This page collects calculated values of density and longitudinal speed of sound for 10 crystals of four elements. All calculations were carried out in UPET with PET-MAD-S 1.6.

```
crystal	structure	density (g/cm³)	longitudinal speed of sound (km/s)
K6Au2Si3Ge5	Pm	3.7	3.2
Pd4Bi4Te3Se	R3	9.6	3.4
La3Ga2InPt3	Amm2	10.3	3.4
AlGaInSb3	P3m1	5.1	3.9
CuAgRhIr	P3m1	13.5	4.5
Ga2Cu2TeS3	C2	4.9	4.7
Al3InSbP3	Pmm2	3.6	5.7
Hf3TiAl2C2	P-6m2	8.7	5.7
SiGeSnN4	P2_1/m	5.0	7.3
Sc3Ga2InN6	P2/m	6.0	7.9
```

The densities and longitudinal speeds of sound listed here do not follow each other in any evident way.